### The calculated density of states near the Fermi level, work function and net spin moment per atom of a set of films that contain nickel

What follows is a set of 11 films that contain nickel, with the density of states near the Fermi level, work function and net spin moment per atom of each worked out by calculation with PBE in SIESTA. The crystal structures had already been relaxed with PBEsol before these calculations were made.

| crystal | crystal structure | film | DOS within 0.2 eV of the Fermi level (states/eV per atom) | work function (eV) | net moment per atom (μB) |
|---|---|---|---|---|---|
| Mn2Ni3Pd(100) | – | 8 Å, Mn at the surface | 0.864 | 3.3 | 1.7 |
| Fe3Co2Ni(100) | Cmmm | 5.7 Å | 0.969 | 4.5 | 2.1 |
| FeNi3(100) | Pmmn | 8.0 Å | 1.021 | 4.7 | 1.2 |
| Mn2CoNi(110) | P4/mmm | 8.1 Å | 1.089 | 4.4 | 2.1 |
| Fe2Ni(10-11) | CdI2 type | 7.9 Å | 1.090 | 4.6 | 2.0 |
| Co2NiPd(110) | Pmmm | 4.2 Å | 1.214 | 4.9 | 1.2 |
| Fe2Ni3(001) | – | 9 Å, Fe at the surface | 1.222 | 4.4 | 1.5 |
| CoNiPdPt(110) | P4mm | 7.5 Å | 1.317 | 4.7 | 0.8 |
| Ni3PdPt2(100) | – | 8 Å, Pt at the surface | 1.464 | 5.2 | 0.5 |
| Ni2Pt(10-11) | P-3m1 | 10.7 Å | 1.578 | 4.7 | 0.6 |
| NiPd(11-20) | R-3m | 9.3 Å | 1.593 | 4.3 | 0.5 |

The density of states near the Fermi level and the net spin moment per atom pull in opposite directions for most of these crystals, a higher density of states near the Fermi level generally coming with a smaller net spin moment per atom. The trend is not without exceptions. The density of states near the Fermi level of Mn2CoNi(110) is higher than that of Mn2Ni3Pd(100), 1.089 states/eV per atom compared with 0.864 states/eV per atom, but the net spin moment per atom of Mn2CoNi(110) is larger: 2.1 μB against 1.7 μB. Another pair that goes against the trend is Fe2Ni(10-11) and FeNi3(100). Although Fe2Ni(10-11) has a higher density of states near the Fermi level (1.090 states/eV per atom, against 1.021 states/eV per atom for FeNi3(100)), its net spin moment per atom is larger: 2.0 μB as opposed to 1.2 μB. Averaged over the 3 crystals that contain platinum, the net spin moment per atom is 0.6 μB. For the others, it is 1.5 μB.